# Crystals of space group P4/mmm that contain aluminium: computed bulk modulus, density of states near the Fermi level and minimum optical phonon frequency

For 11 crystals of space group P4/mmm that contain aluminium, the bulk modulus, density of states near the Fermi level and minimum optical phonon frequency given here come from PBEsol calculations run in VASP.

```
crystal     bulk modulus (GPa)  DOS within 0.2 eV of the Fermi level (states/eV per atom)  min. optical phonon at Γ (cm⁻¹)
AlGaRu2                  225.5                                                        0.8                           147.01
Al3Co2Ir                 210.5                                                        0.4                           126.91
Al4Co2NiPt               191.2                                                        0.4                            71.89
Al5Ni4Pt                 178.7                                                        0.4                            69.37
AlCo2Ag                  173.4                                                        1.2                            89.53
Al5RhW2                  173.0                                                        0.6                            82.19
Al3Cu2Ir                 159.9                                                        0.3                           100.56
Al3Cu2Ru                 155.5                                                        0.2                           121.39
TaAl5CuW                 152.7                                                        0.4                            41.64
Ta2Al5Rh                 152.5                                                        0.6                            83.33
TiAl3                     95.7                                                        0.8                           102.37
```

AlGaRu2 has the highest minimum optical phonon frequency in the table (147.01 cm⁻¹), and TaAl5CuW has the lowest minimum optical phonon frequency (41.64 cm⁻¹). Sorting by minimum optical phonon frequency does not bring the bulk moduli into any clear order. With minimum optical phonon frequencies of 100.56 cm⁻¹ and 102.37 cm⁻¹, Al3Cu2Ir and TiAl3 are almost alike in minimum optical phonon frequency, yet their bulk moduli differ clearly: 159.9 GPa against 95.7 GPa.